Calculations with optB88-vdW in SIESTA 5.4.2 yield the transverse speed of sound and longitudinal speed of sound of the 6 crystals that contain nickel in the table. Only the mean atomic mass is taken directly from the formula.

\begin{tabular}{lrrr}
\hline
crystal & transverse speed of sound (km/s) & mean atomic mass (u) & longitudinal speed of sound (km/s) \\
\hline
AlNi (CsCl type) & 3.49 & 42.8 & 6.57 \\
TiZnNi2 (Pmmm) & 2.76 & 57.7 & 5.76 \\
ZnNi2Re (Pmmm) & 2.41 & 92.2 & 4.98 \\
V6NiCu (Pm-3) & 3.57 & 53.5 & 6.74 \\
NiSn (CsCl type) & 1.11 & 88.7 & 3.92 \\
NiSi (Pmmn) & 3.00 & 43.4 & 6.05 \\
\hline
\end{tabular}

Sorting the crystals by longitudinal speed of sound or by transverse speed of sound gives the same order throughout. No crystal in the table exceeds the transverse speed of sound of V6NiCu (3.57 km/s), and none falls below that of NiSn (1.11 km/s).